### Calculated band gap and surface energy of films with (11-20) faces

The table below lists the band gap and surface energy of 10 films with (11-20) faces, all calculated with PBE in CP2K.

| crystal | crystal structure | film | band gap (eV) | surface energy (J/m²) |
|---|---|---|---|---|
| Al4Bi2SbP(11-20) | P3m1 | 4.3 Å | 1.582 | 0.3 |
| ZnCdTe2(11-20) | R3m | 4.5 Å | 2.158 | 0.2 |
| Al4CoRu(11-20) | R-3m | 6.1 Å | 0.000 | 1.5 |
| Cd2SeS(11-20) | P3m1 | 8.6 Å | 1.694 | 0.3 |
| Al2PN(11-20) | P3m1 | 5.2 Å | 1.433 | 0.7 |
| TiCu(11-20) | WC type | 6.8 Å | 0.000 | 1.6 |
| PdRuSi4(11-20) | R-3m | 4.0 Å | 0.000 | 1.1 |
| TaC(11-20) | P6_3/mmc | 3.7 Å | 0.000 | 2.3 |
| TaNbC2(11-20) | P-6m2 | 9.1 Å | 0.000 | 2.5 |
| HfNbW2C3(11-20) | R3m | 6.3 Å | 0.000 | 2.9 |

The surface energy and the band gap run roughly against each other: a higher surface energy usually comes with a smaller band gap. The highest surface energy in the table belongs to HfNbW2C3(11-20) (2.9 J/m²), the lowest to ZnCdTe2(11-20) (0.2 J/m²). Taking the 3 crystals that contain carbon as one group and the rest as another, the mean surface energy comes to 2.6 J/m² and 0.8 J/m².